## Crystals that contain germanium: density, volume per atom and formation energy

Listed below are the density, volume per atom and formation energy of 9 crystals that contain germanium, as calculated in VASP 6.6.1 with PBEsol. The mean atomic mass listed in the table is not a result of the calculations but follows directly from the chemical formula.

| crystal | density (g/cm³) | mean atomic mass (u) | volume per atom (Å³) | formation energy (eV/atom) |
|---|---|---|---|---|
| Co2Ag2Si3Ge (Pm) | 7.2 | 61.3 | 14.1 | -0.1674 |
| LuTaGe2O6 (Fm-3m) | 7.4 | 59.7 | 13.4 | -2.0577 |
| GeS (R3m) | 4.5 | 52.3 | 19.3 | -0.2775 |
| NiPd2SiGe2 (P-4m2) | 8.5 | 74.1 | 14.5 | -0.3664 |
| Si5Ge6Pb (Cm) | 4.8 | 65.3 | 22.6 | 0.1017 |
| GeSnTe2 (P4/mmm) | 6.5 | 111.6 | 28.5 | -0.1574 |
| Ni5Ge3 (Cmmm) | 9.1 | 63.9 | 11.7 | -0.3018 |
| Mn2Al2SiGe (P4/nmm) | 5.2 | 44.1 | 14.0 | -0.2986 |
| Si2GeP4 (P2_1/m) | 2.7 | 36.1 | 21.8 | 0.1387 |

Among these crystals, the volume per atom is largest for GeSnTe2 (28.5 Å³) and smallest for Ni5Ge3 (11.7 Å³). The formation energy and the volume per atom tend to increase together: crystals with a higher formation energy mostly show a larger volume per atom.

Mn2Al2SiGe departs from this tendency: its formation energy is higher than that of NiPd2SiGe2 (-0.2986 eV/atom against -0.3664 eV/atom), yet its volume per atom is smaller (14.0 Å³ against 14.5 Å³). The same irregularity appears for Si2GeP4 relative to GeSnTe2. Here Si2GeP4 has the higher formation energy of the two, with 0.1387 eV/atom against -0.1574 eV/atom, and yet its volume per atom is smaller, amounting to 21.8 Å³ as against 28.5 Å³ for GeSnTe2.